### Data brief: maximum gap near the Fermi level, outward shift of the neighbours and maximum shift of a host atom of point defects in crystals that contain phosphorus

For 16 point defects in crystals that contain phosphorus, the maximum gap near the Fermi level, outward shift of the neighbours and maximum shift of a host atom were calculated with r2SCAN+D4 using the unnamed code. The results are tabulated below.

| crystal | crystal structure | defect | max. gap near the Fermi level (eV) | mean outward shift of neighbours (Å) | max. shift of a host atom (Å) |
|---|---|---|---|---|---|
| In4PN3 | P-43m | P vacancy, cell of 31 atoms | 0.2 | -0.231 | 0.231 |
| Al2GaAs2P | P3m1 | P-on-Ga antisite, cell of 24 atoms | 0.3 | 0.057 | 0.070 |
| Al4PN3 | P-43m | N-on-P antisite, cell of 64 atoms | 0.4 | -0.271 | 0.271 |
| GaInP2 | P3m1 | P-on-In antisite, cell of 36 atoms | 0.4 | -0.099 | 0.250 |
| Ga4In3As2P5 | Cm | As-on-Ga antisite (site 2 of 4), cell of 28 atoms | 0.4 | 0.123 | 0.187 |
| Ca3Zn2Cu2P4 | P-3m1 | Ca vacancy (next to 6 Cu and 6 P), cell of 32 atoms | 0.4 | -0.010 | 0.058 |
| Al2In2BiP3 | Pm | Bi-on-In antisite (next to 1 Bi and 3 P), cell of 32 atoms | 0.5 | 0.191 | 0.256 |
| Cd2PCl | R3m | Cl vacancy, cell of 27 atoms | 0.5 | -0.583 | 0.793 |
| Al2SbP | R3m | P-on-Al antisite (next to 3 P and 1 Sb), cell of 28 atoms | 0.7 | 0.069 | 0.151 |
| In4AsPO10 | P1 | In vacancy (site 4 of 4), cell of 31 atoms | 0.7 | 0.098 | 0.886 |
| Ga4SbAsP2 | I-4 | Ga-on-As antisite, cell of 40 atoms | 0.9 | -0.011 | 0.156 |
| Ga4P3N | P-4m2 | P-on-N antisite, cell of 32 atoms | 1.0 | 0.261 | 0.265 |
| Ga5As4P | Imm2 | Ga vacancy (next to 2 As and 2 P), cell of 29 atoms | 1.1 | -0.206 | 0.304 |
| Al3GaP4 | P-43m | P vacancy, cell of 31 atoms | 1.3 | -0.182 | 0.213 |
| Ga7As3P4 | R3 | Ga vacancy (site 3 of 3), cell of 41 atoms | 1.6 | -0.143 | 0.150 |
| NaLiAsPN4 | I-4 | P-on-Li antisite, cell of 32 atoms | 2.0 | 0.109 | 0.390 |

The outward shift of the neighbours was largest for the P-on-N antisite in Ga4P3N, with 0.261 Å, and smallest for the Cl vacancy in Cd2PCl, with -0.583 Å. The outward shift of the neighbours and the maximum gap near the Fermi level showed no evident connection across these crystals.